### A table of electron affinity, ionisation energy, energy above the bulk and mean nearest-neighbour distance for sheets that contain selenium

The table below lists electron affinity, ionisation energy, energy above the bulk and mean nearest-neighbour distance for 12 sheets that contain selenium. All values were calculated with PBE+D3(BJ) in GPAW 26.7.0.

| crystal | form | electron affinity (eV) | ionisation energy (eV) | energy above the bulk (J/m²) | mean nearest-neighbour distance (Å) |
|---|---|---|---|---|---|
| Ga3TeSe2 | single layer | 3.8 | 5.6 | 0.299 | 2.50 |
| GaSe | 4 layers | 4.1 | 5.2 | 0.304 | 2.47 |
| ZnPbSe2 | 2 layers | 4.7 | 5.6 | 0.341 | 2.59 |
| Ta2GaBiSe8 | 2 layers | 4.8 | 5.4 | 0.389 | 2.50 |
| ZrHf4Se10 | single layer | 5.0 | 5.5 | 0.436 | 2.67 |
| Zr2HfSe6 | 2 layers | 5.2 | 5.5 | 0.463 | 2.67 |
| ZrHfSeS3 | 2 layers | 5.3 | 6.0 | 0.420 | 2.56 |
| Zr2Se3S | 2 layers | 5.3 | 5.6 | 0.455 | 2.62 |
| Zr2HfSnSe8 | single layer | 5.5 | 5.6 | 0.401 | 2.67 |
| GeSnSe2S2 | single layer | 5.6 | 5.8 | 0.354 | 2.52 |
| ZrSn3Se8 | single layer | 5.7 | 5.9 | 0.383 | 2.71 |
| Ti2SeS3 | single layer | 5.9 | 6.3 | 0.501 | 2.43 |

Crystals with a larger electron affinity tend to have a higher ionisation energy as well. An exception appears for Ta2GaBiSe8 and Ga3TeSe2, where Ta2GaBiSe8 has the larger electron affinity (4.8 eV against 3.8 eV) but a lower ionisation energy (5.4 eV against 5.6 eV). Among these crystals, Ti2SeS3 has the largest electron affinity (5.9 eV) and Ga3TeSe2 the smallest (3.8 eV). The mean electron affinity comes to 4.2 eV across the 3 crystals that contain gallium, and to 5.4 eV across the others.